# Table of net spin moments per atom for crystals that contain boron

Calculated net spin moments per atom for 10 crystals that contain boron. Method LDA, program FLEUR MaX-R8.1. Relaxation was done separately, with PBE. Mean atomic mass: taken from the formula, not computed.

```
crystal    structure  net moment per atom (μB)  mean atomic mass (u)
Ta2Co21B6      Fm-3m                      0.57                    57
Mn6AlBSb         P-6                      1.00                    54
Zr2Co21B6      Fm-3m                      0.62                    51
Co2B          I4/mcm                      0.57                    43
FeCo2NiB4         Pm                      0.01                    34
FeCoB2        P2_1/m                      0.24                    34
CrMoB4          Immm                      0.19                    32
CrMoB4        P6/mmm                      0.22                    32
Mn2AlB2         Cmmm                      0.04                    32
CeB6           Pm-3m                      0.09                    29
```

Mn6AlBSb has the largest net spin moment per atom in the table, 1.00 μB. FeCo2NiB4 has the smallest, 0.01 μB. Crystals with a larger net spin moment per atom mostly have a higher mean atomic mass as well. Counterexample: net spin moment per atom of CrMoB4 (Immm) is larger than that of FeCo2NiB4 (0.19 μB, 0.01 μB), yet the mean atomic mass of CrMoB4 (Immm) is lower (32 u, 34 u).